Calculated ionisation energy, electron affinity and minimum direct gap of films that contain arsenic

In a series of unnamed-code calculations with LDA, the ionisation energy, electron affinity and minimum direct gap were determined for 14 films that contain arsenic, and the table summarizes the outcome.

```
crystal	crystal structure	film	ionisation energy (eV)	electron affinity (eV)	minimum direct gap (eV)
Ga2BiAs(11-20)	R3m	10.5 Å	4.553	4.29	0.265
AlGaBiAs(11-20)	R3m	12.6 Å	4.608	4.32	0.285
In3Sb2As(110)	–	14 Å, As at the surface	4.771	4.39	0.385
Ga2AsP(11-20)	R3m	5.8 Å	5.346	5.21	0.445
Ga5AsP2N2(11-20)	R3m	5.4 Å	5.393	4.71	0.750
Ga2In3As2P3(010)	Imm2	8.1 Å	5.163	4.28	1.002
In3AsP2(11-20)	P3m1	8.3 Å	5.270	4.19	1.079
Ga2SbAs(11-20)	–	8 Å, As at the surface	5.236	4.10	1.191
Zn2AsBr(11-20)	R3m	6.1 Å	5.591	4.20	1.395
In4As3N(11-20)	R3m	4.1 Å	5.484	4.00	1.497
NaYAsBr(11-20)	R3m	8.2 Å	4.469	2.95	1.524
AlAs(10-10)	wurtzite	10.4 Å	5.532	4.05	1.610
Ga3AsP2(11-20)	P3m1	3.9 Å	5.603	3.99	1.877
Hg2AsI(11-20)	R3m	4.4 Å	5.806	3.82	1.995
```

The calculated minimum direct gap reaches its largest value for Hg2AsI(11-20), namely 1.995 eV, and its smallest for Ga2BiAs(11-20), namely 0.265 eV. As a rule, though not without exceptions, the crystals with a larger minimum direct gap are those with a smaller electron affinity. An exception to the trend appears when Ga2AsP(11-20) is compared with Ga2BiAs(11-20). The minimum direct gap of Ga2AsP(11-20), 0.445 eV, is larger than that of Ga2BiAs(11-20), 0.265 eV, and still its electron affinity is larger, 5.21 eV against 4.29 eV. The same kind of deviation also occurs for Ga5AsP2N2(11-20) relative to AlGaBiAs(11-20), where a larger minimum direct gap (0.750 eV versus 0.285 eV) is accompanied by an electron affinity that is larger (4.71 eV versus 4.32 eV). For the 7 crystals that contain gallium, the mean minimum direct gap is 0.831 eV, and for all other crystals in the table it is 1.355 eV. In4As3N(11-20) and NaYAsBr(11-20) have nearly the same minimum direct gap, 1.497 eV and 1.524 eV, but clearly different values of electron affinity, namely 4.00 eV and 2.95 eV.